**Volume per atom and net spin moment per atom of crystals of three elements**

The table lists the volume per atom and net spin moment per atom of 7 crystals of three elements, calculated with PBE in VASP 6.6.1. The column for mean atomic mass comes from the formula, not from the calculations.

```json
[
  {"crystal": "Y2InNi2", "structure": "P4/mbm", "mean atomic mass (u)": 82.0, "volume per atom (Å³)": 20.05, "net moment per atom (μB)": 0.00},
  {"crystal": "CaCrSi", "structure": "P6_3/mmc", "mean atomic mass (u)": 40.1, "volume per atom (Å³)": 21.67, "net moment per atom (μB)": 0.00},
  {"crystal": "CaGa9Ni", "structure": "P6_3/mmc", "mean atomic mass (u)": 66.0, "volume per atom (Å³)": 18.35, "net moment per atom (μB)": 0.00},
  {"crystal": "Ca2Co5C4", "structure": "Fmmm", "mean atomic mass (u)": 38.4, "volume per atom (Å³)": 10.78, "net moment per atom (μB)": 0.04},
  {"crystal": "CrFe2P12", "structure": "P2_1/c", "mean atomic mass (u)": 35.7, "volume per atom (Å³)": 14.94, "net moment per atom (μB)": 0.13},
  {"crystal": "Li2Mn3C2", "structure": "Pbam", "mean atomic mass (u)": 29.0, "volume per atom (Å³)": 9.09, "net moment per atom (μB)": 0.56},
  {"crystal": "YAl6Fe6", "structure": "Immm", "mean atomic mass (u)": 45.1, "volume per atom (Å³)": 14.08, "net moment per atom (μB)": 0.77}
]
```

There is a tendency for the volume per atom to be smaller when the net spin moment per atom is larger. The tendency does not hold for CrFe2P12 and Ca2Co5C4. Although CrFe2P12 has a larger net spin moment per atom (0.13 μB against 0.04 μB), its volume per atom of 14.94 Å³ is larger than the 10.78 Å³ of Ca2Co5C4. The mean net spin moment per atom is 0.01 μB among the 3 crystals that contain calcium and 0.36 μB among the rest.